The table covers 8 crystals that contain nitrogen. Its columns give the longitudinal speed of sound and Young's modulus, as calculated with SevenNet-0 in SevenNet.

```
crystal	longitudinal speed of sound (km/s)	Young's modulus (GPa)
ZrVN2 (P4/mmm)	7.85	199
Al3Ga4InN8 (Cm)	7.63	230
ZnSiN2 (P-6m2)	7.28	137
HfTi2Nb2N5 (R3m)	6.90	250
NbN (wurtzite)	6.22	113
Zn2GaNO2 (Cmc2_1)	6.09	135
Mg3GaN (Pm-3m)	5.10	54
MgIn2N2F2 (F-43m)	4.69	66
```

The longitudinal speed of sound and the Young's modulus tend to rise together. A higher longitudinal speed of sound usually goes with a higher Young's modulus. Compare ZrVN2 and HfTi2Nb2N5. The longitudinal speed of sound is 7.85 km/s for ZrVN2 and 6.90 km/s for HfTi2Nb2N5. The Young's modulus is 199 GPa for ZrVN2 and 250 GPa for HfTi2Nb2N5. So ZrVN2 has the higher longitudinal speed of sound but the lower Young's modulus. HfTi2Nb2N5 has the highest Young's modulus in the table (250 GPa). The lowest belongs to Mg3GaN (54 GPa).